## Work function, net spin moment per atom and surface energy across films that contain oxygen

Work function, net spin moment per atom and surface energy, calculated with PBEsol in the unnamed plane-wave code, for 9 films that contain oxygen. Values are below.

\begin{tabular}{lrrrrr}
\hline
crystal & crystal structure & film & work function (eV) & net moment per atom (μB) & surface energy (J/m²) \\
\hline
CuWO4(010) & P2/c & 5.5 Å & 6.63 & 0.159 & 0.321 \\
CrIn2TeO8(010) & Cmmm & 10.3 Å & 6.10 & 0.166 & 0.567 \\
Nb2Cu3O8(001) & P-1 & 17.3 Å & 6.93 & 0.215 & 0.920 \\
Na2LiNi3O6(001) & P-1 & 12.4 Å & 3.49 & 0.250 & 0.541 \\
CaRuO3(100) & Pnma & 8.3 Å & 4.53 & 0.323 & 1.404 \\
VO2(101) & P4\_2/mnm & 4.8 Å & 5.07 & 0.333 & 0.929 \\
CrCo2Pd3O6(010) & C2/m & 12.8 Å & 4.61 & 0.337 & 1.546 \\
CrAg2O2(10-10) & P-3m1 & 5.0 Å & 4.56 & 0.520 & 1.129 \\
LiFeO2(11-20) & R-3m & 5.6 Å & 4.39 & 0.750 & 1.410 \\
\hline
\end{tabular}

Trend: higher surface energy, larger net spin moment per atom. It holds for most rows, not all. One case that does not fit: CrIn2TeO8(010) against Na2LiNi3O6(001). The surface energy of CrIn2TeO8(010) is higher (0.567 J/m² against 0.541 J/m²). Its net spin moment per atom is smaller (0.166 μB against 0.250 μB). Net spin moment per atom runs from 0.159 μB for CuWO4(010) up to 0.750 μB for LiFeO2(11-20). CaRuO3(100) and LiFeO2(11-20) have nearly the same surface energy (1.404 J/m² and 1.410 J/m²). Their net spin moments per atom differ clearly: 0.323 μB and 0.750 μB.